## Films that contain silicon, ionisation energy, electron affinity and mean nearest-neighbour distance from calculation

Calculations with r2SCAN in VASP give the ionisation energy, electron affinity and mean nearest-neighbour distance of the 10 films that contain silicon shown in the table.

```json
[
  {"crystal": "Mg2Si(311)", "crystal structure": "antifluorite", "film": "22.9 Å", "ionisation energy (eV)": 3.8, "electron affinity (eV)": 3.62, "mean nearest-neighbour distance (Å)": 2.661},
  {"crystal": "HfSiC2(11-20)", "crystal structure": "P3m1", "film": "8.4 Å", "ionisation energy (eV)": 3.9, "electron affinity (eV)": 2.42, "mean nearest-neighbour distance (Å)": 1.909},
  {"crystal": "Si3C(11-20)", "crystal structure": "P3m1", "film": "8.4 Å", "ionisation energy (eV)": 4.8, "electron affinity (eV)": 4.52, "mean nearest-neighbour distance (Å)": 1.983},
  {"crystal": "Si3Ge2C(11-20)", "crystal structure": "P3m1", "film": "3.6 Å", "ionisation energy (eV)": 5.1, "electron affinity (eV)": 4.37, "mean nearest-neighbour distance (Å)": 2.066},
  {"crystal": "V2SiS2N2(11-20)", "crystal structure": "P-6m2", "film": "7.5 Å", "ionisation energy (eV)": 5.6, "electron affinity (eV)": 5.49, "mean nearest-neighbour distance (Å)": 1.966},
  {"crystal": "ZnSiN2(100)", "crystal structure": "Pna2_1", "film": "10.5 Å", "ionisation energy (eV)": 5.6, "electron affinity (eV)": 3.22, "mean nearest-neighbour distance (Å)": 1.760},
  {"crystal": "Si2GeN4(010)", "crystal structure": "P2_1/m", "film": "5.9 Å", "ionisation energy (eV)": 6.4, "electron affinity (eV)": 4.39, "mean nearest-neighbour distance (Å)": 1.683},
  {"crystal": "Si2N2O(010)", "crystal structure": "Cmc2_1", "film": "8.3 Å", "ionisation energy (eV)": 6.8, "electron affinity (eV)": 3.20, "mean nearest-neighbour distance (Å)": 1.641},
  {"crystal": "SiO2(100)", "crystal structure": "C222_1", "film": "13.0 Å", "ionisation energy (eV)": 7.2, "electron affinity (eV)": 4.53, "mean nearest-neighbour distance (Å)": 1.590},
  {"crystal": "SiGeO4(100)", "crystal structure": "Cmmm", "film": "9.1 Å", "ionisation energy (eV)": 8.2, "electron affinity (eV)": 4.86, "mean nearest-neighbour distance (Å)": 1.766}
]
```

The ionisation energy broadly runs against the mean nearest-neighbour distance: crystals whose mean nearest-neighbour distance is larger mostly have a lower ionisation energy. The tendency does not hold for Si3Ge2C(11-20) and HfSiC2(11-20): the mean nearest-neighbour distance of Si3Ge2C(11-20) is larger (2.066 Å against 1.909 Å), while its ionisation energy is higher (5.1 eV against 3.9 eV). SiO2(100) has the smallest mean nearest-neighbour distance (1.590 Å), and Mg2Si(311) the largest (2.661 Å).